The table below lists band gap and net spin moment per atom for 6 crystals that contain caesium. All values were calculated with LDA in CP2K 2026.2. Before these calculations, the structures were relaxed with r2SCAN.

```
crystal     structure  band gap (eV)  net moment per atom (μB)
Cs2ScCoBr6      P-3m1            0.5                       0.2
CsRbNi2Cl6      P-6m2            0.8                       0.4
CsNiCl3      P6_3/mmc            0.8                       0.4
CsCrS2           R-3m            0.9                       0.8
Cs2MnTe2         Ibam            1.2                       1.0
CsMnI3       P6_3/mmc            1.9                       0.0
```

For net spin moment per atom, Cs2MnTe2 is at the top with 1.0 μB. CsMnI3 is at the bottom with 0.0 μB. There is no clear link between net spin moment per atom and band gap among these crystals.